### Computed Young's modulus and band gap of selected crystals that contain cadmium

Below are the Young's modulus and band gap of 10 crystals that contain cadmium, each obtained from an r2SCAN+rVV10 calculation in the unnamed code.

| crystal | Young's modulus (GPa) | band gap (eV) |
|---|---|---|
| Be3CdO4 (I-42m) | 217.6 | 3.6 |
| Al2CdS4 (spinel) | 95.3 | 3.0 |
| CrAlCdS4 (Imma) | 94.5 | 1.7 |
| Cr3AlCd2S8 (R-3m) | 92.7 | 1.5 |
| MgZnCd2S2O2 (Amm2) | 44.1 | 1.6 |
| Cd2TeSe (P3m1) | 36.6 | 0.6 |
| CdI2 (P6_3mc) | 24.3 | 2.6 |
| CdI2 (P3m1) | 24.1 | 2.7 |
| CdI2 (CdI2 type) | 23.6 | 2.8 |
| CdPbI4 (P3m1) | 19.9 | 2.3 |

The highest Young's modulus belongs to Be3CdO4, at 217.6 GPa. The lowest Young's modulus belongs to CdPbI4, at 19.9 GPa. Sorting by the Young's modulus gives no recognizable order in the band gap.

Caveat: makeability is not tested here, and some of these crystals exist only on paper.